For 6 point defects in crystals that contain copper, density of states near the Fermi level and maximum atomic spin moment were calculated with LDA, using VASP 6.6.1. The table gives the results.

\begin{tabular}{lrrrr}
\hline
crystal & crystal structure & defect & DOS within 0.4 eV of the Fermi level (states/eV per atom) & max. spin moment of an atom (μB) \\
\hline
CoNiCu & P3m1 & Cu-on-Co antisite, cell of 27 atoms & 1.1 & 1.4 \\
Cu2RhMo & P-6m2 & 11.1\% Mn & 0.9 & 1.8 \\
Cr2CuSe4 & spinel & N interstitial, cell of 29 atoms & 0.4 & 2.6 \\
AlCu & R-3m & Mn-doped, cell of 32 atoms & 0.4 & 1.9 \\
Zn3CuO4 & C2/m & 8.33\% Fe & 0.4 & 3.6 \\
Sr2Cu3Cl2O4 & I4/mmm & Br-doped, cell of 33 atoms & 0.3 & 0.2 \\
\hline
\end{tabular}

Here the density of states near the Fermi level varies without a clear connection to the maximum atomic spin moment. The Cu-on-Co antisite in CoNiCu has the highest density of states near the Fermi level in the table, 1.1 states/eV per atom. Br-doped Sr2Cu3Cl2O4 has the lowest, 0.3 states/eV per atom.